# Minimum direct gap and ionisation energy computed for films with (110) faces that contain arsenic

For 10 films with (110) faces that contain arsenic, the minimum direct gap and ionisation energy were calculated with HSE06 in VASP and are given in the table. The crystal structures were relaxed with r2SCAN before these calculations.

```
crystal        crystal structure                    film  minimum direct gap (eV)  ionisation energy (eV)
TaAs(110)                 I4_1md                   6.1 Å                      0.2                   4.207
TiRhAs(110)         half-Heusler                   4.1 Å                      1.1                   4.434
In2SbAs(110)               I-42d                  13.4 Å                      1.1                   5.034
Al7As5N2(110)                  –  14 Å, N at the surface                      0.6                   5.049
BSi2As(110)                I-42d                   3.6 Å                      1.1                   5.114
ZnSnAs2(110)               I-42d                   8.3 Å                      1.4                   5.245
InAs(110)            zinc blende                   6.5 Å                      1.5                   5.288
CdGeAs2(110)               I-42d                   6.4 Å                      1.1                   5.548
AlAs(110)            zinc blende                   6.0 Å                      1.2                   5.795
ScAsO4(110)             I4_1/amd                   4.8 Å                      5.2                   9.051
```

ScAsO4(110) has the highest ionisation energy of the table, 9.051 eV, and TaAs(110) the lowest, 4.207 eV. A tendency is seen for the ionisation energy to be higher in crystals whose minimum direct gap is larger. An exception is TiRhAs(110): its minimum direct gap is larger than that of Al7As5N2(110) (1.1 eV against 0.6 eV), yet its ionisation energy is lower (4.434 eV against 5.049 eV). In addition, ZnSnAs2(110) deviates from the tendency when compared with CdGeAs2(110). Its minimum direct gap is larger (1.4 eV compared with 1.1 eV), whereas its ionisation energy is lower than that of CdGeAs2(110) (5.245 eV compared with 5.548 eV).